Using the unnamed code with PBE, we obtained the volume per atom and density of 11 crystals that contain gallium, listed in the table below.

```json
[
  {"crystal": "MgZn5Al3GaO12", "structure": "Cm", "volume per atom (Å³)": 11.02, "density (g/cm³)": 4.75},
  {"crystal": "MnGaCo2", "structure": "Heusler", "volume per atom (Å³)": 11.67, "density (g/cm³)": 8.63},
  {"crystal": "GaNi6SnP", "structure": "P-6", "volume per atom (Å³)": 12.65, "density (g/cm³)": 8.34},
  {"crystal": "Mn3GaP", "structure": "Pm-3m", "volume per atom (Å³)": 16.86, "density (g/cm³)": 5.23},
  {"crystal": "Zr4Al3Ga", "structure": "Pmmm", "volume per atom (Å³)": 19.22, "density (g/cm³)": 5.57},
  {"crystal": "Ga2Au", "structure": "antifluorite", "volume per atom (Å³)": 19.94, "density (g/cm³)": 9.34},
  {"crystal": "Ga2InAu2", "structure": "P6_3/mmc", "volume per atom (Å³)": 21.08, "density (g/cm³)": 10.21},
  {"crystal": "Ga3SbAs2", "structure": "Pm", "volume per atom (Å³)": 25.76, "density (g/cm³)": 5.16},
  {"crystal": "Ga2SbAs3", "structure": "Imm2", "volume per atom (Å³)": 26.00, "density (g/cm³)": 5.17},
  {"crystal": "GaInSbAs3", "structure": "P3m1", "volume per atom (Å³)": 28.66, "density (g/cm³)": 5.13},
  {"crystal": "GaIn4Bi3As2", "structure": "I-4m2", "volume per atom (Å³)": 34.32, "density (g/cm³)": 6.32}
]
```

The volume per atom spans from 11.02 Å³ for MgZn5Al3GaO12 to 34.32 Å³ for GaIn4Bi3As2. Sorting the crystals by volume per atom gives no recognizable pattern in the density. To obtain density, divide the mean atomic mass by the volume per atom. When these are given in u and Å³, a factor of 1.6605 yields g/cm³. Crystals that contain arsenic (4 in the table) reach a mean volume per atom of 28.69 Å³, compared with 16.06 Å³ for the rest. These results say nothing about whether every crystal here can be made. Some of them exist only on paper.